**Calculated values of density of states near the Fermi level and work function: films with (110) faces**

Calculated density of states near the Fermi level and work function are given below for 8 films with (110) faces. All values were obtained with PBEsol using GPAW. The crystal structures were relaxed beforehand with r2SCAN.

| crystal | crystal structure | film | DOS within 0.2 eV of the Fermi level (states/eV per atom) | work function (eV) |
|---|---|---|---|---|
| WSnTe4(110) | Imma | 5.6 Å | 0.500 | 4.72 |
| Ag8Au(110) | I4/mmm | 18.2 Å | 0.261 | 4.39 |
| LiPd2Sn(110) | Heusler | 8.9 Å | 0.401 | 4.32 |
| Ta(110) | bcc | 13.9 Å | 1.299 | 4.83 |
| HfNbC2(110) | P4/mmm | 6.8 Å | 0.262 | 3.50 |
| RuO2(110) | rutile | 15.8 Å | 0.621 | 5.51 |
| WAs(110) | I4_1md | 5.9 Å | 0.587 | 4.60 |
| HfTiSi2Ge2(110) | F222 | 8.6 Å | 0.565 | 4.14 |

The work function is largest for RuO2(110), at 5.51 eV, and smallest for HfNbC2(110), at 3.50 eV. The work function and the density of states near the Fermi level tend to go up and down together across the table. HfTiSi2Ge2(110) does not follow this pattern: its density of states near the Fermi level is higher than that of Ag8Au(110) (0.565 states/eV per atom against 0.261 states/eV per atom), yet its work function is smaller (4.14 eV against 4.39 eV).